Electron affinity, ionisation energy and band gap across films with (100) faces

The table holds calculated electron affinity, ionisation energy and band gap for 12 films with (100) faces. All runs used PBEsol in SIESTA. The crystal structures were relaxed beforehand with r2SCAN.

```
crystal        crystal structure    film  electron affinity (eV)  ionisation energy (eV)  band gap (eV)
CO2(100)                P4_12_12   4.0 Å                   3.356                     8.0            4.7
GeO2(100)                 rutile   8.9 Å                   6.124                     8.2            2.1
Pb2SeS(100)               P4/nmm   8.6 Å                   3.347                     4.5            1.1
Sc3Al2N5(100)               C2/m   8.8 Å                   2.869                     3.8            0.9
CdBiS2Br(100)               C2/m   6.6 Å                   4.092                     4.9            0.8
La2BiN(100)               P4/nmm   4.8 Å                   2.104                     2.9            0.8
Mg4ZnO5(100)                C2/m   4.3 Å                   3.624                     4.1            0.5
NbCrO4(100)                I-4m2   7.7 Å                   4.527                     5.0            0.4
LaBC(100)                   I4mm   9.9 Å                   1.704                     2.1            0.4
YSc4N5(100)                 C2/m  13.9 Å                   3.338                     3.6            0.3
NaNiO2(100)                 C2/m   5.0 Å                   6.132                     6.3            0.2
Cu2GeS3(100)                Imm2   5.6 Å                   5.048                     5.2            0.2
```

The largest electron affinity in the table belongs to NaNiO2(100), at 6.132 eV, and the smallest to LaBC(100), at 1.704 eV. I see a tendency for a higher ionisation energy to go with a larger electron affinity. It is not without exceptions. Compare CO2(100) with NbCrO4(100): CO2(100) has the higher ionisation energy (8.0 eV versus 5.0 eV), but an electron affinity (3.356 eV) that is smaller than that of NbCrO4(100) (4.527 eV). Averaged over the 5 crystals that contain oxygen, the electron affinity is 4.753 eV, against 3.215 eV for the rest.